# Density, volume per atom and band gap of crystals of space group I-4

GPAW calculations at the WC level were carried out for 7 crystals of space group I-4, and the resulting density, volume per atom and band gap are tabulated below. No calculation is required for the mean atomic mass, which is determined by the formula. Whether each of these crystals can actually be made is not shown by such calculations, and some are known only on paper.

\begin{tabular}{lrrrr}
\hline
crystal & density (g/cm³) & volume per atom (Å³) & mean atomic mass (u) & band gap (eV) \\
\hline
CdAgAuSiSe4 & 6.3 & 25.000 & 95.15 & 0.0 \\
Ga4SbAs5 & 5.1 & 25.010 & 77.53 & 0.0 \\
Al4Sb2AsP & 3.8 & 25.091 & 57.17 & 1.1 \\
InCu2BSe4 & 5.8 & 20.235 & 71.08 & 0.6 \\
Ga4InAs5 & 5.3 & 23.942 & 76.83 & 0.2 \\
Ga4Sb2AsP & 5.2 & 24.920 & 78.54 & 0.4 \\
In4Sb2AsP & 5.5 & 30.291 & 101.09 & 0.0 \\
\hline
\end{tabular}

Along Al4Sb2AsP 1.1 eV, Ga4Sb2AsP 0.4 eV, In4Sb2AsP 0.0 eV, where only one element changes down a group of the periodic table, the band gap decreases steadily. Crystals with a larger band gap tend to have a lower mean atomic mass. Against this trend, the mean atomic mass of Ga4Sb2AsP (78.54 u) is higher than that of Ga4SbAs5 (77.53 u), even though the band gap of Ga4Sb2AsP (0.4 eV) is larger than that of Ga4SbAs5 (0.0 eV).